Each row gives band gap, formation energy and effective hole mass for one of 9 crystals that contain magnesium. The numbers were calculated with PBE, using GPAW.

\begin{tabular}{lrrrr}
\hline
crystal & structure & band gap (eV) & formation energy (eV/atom) & hole mass (mₑ) \\
\hline
MgPbTeSe & R3m & 0.519 & -0.714 & 0.3 \\
Mg3Te2Se & P-6m2 & 0.527 & -0.859 & 0.4 \\
MgFePbH6 & F-43m & 0.771 & 0.038 & 2.8 \\
MgHgS2 & P3m1 & 0.831 & -0.801 & 0.3 \\
MgZn3O4 & Pm & 1.265 & -1.723 & 0.6 \\
Mg3Cd3SeS5 & P3m1 & 1.632 & -1.017 & 0.6 \\
MgTi2PbO6 & I4mm & 2.208 & -2.514 & 0.8 \\
MgHfTa2O8 & C2 & 3.836 & -2.928 & 2.7 \\
Sr2CaMgF8 & I4/mmm & 6.180 & -3.710 & 2.3 \\
\hline
\end{tabular}

The highest formation energy in the table belongs to MgFePbH6, at 0.038 eV/atom. The lowest belongs to Sr2CaMgF8, at -3.710 eV/atom. On the whole, the formation energy is lower in crystals whose band gap is larger. Compare MgFePbH6 (band gap 0.771 eV, formation energy 0.038 eV/atom) with MgPbTeSe (band gap 0.519 eV, formation energy -0.714 eV/atom). Here the crystal with the larger band gap has the higher formation energy. Averaged over the 3 crystals that contain oxygen, the formation energy is -2.388 eV/atom. For the rest it is -1.177 eV/atom.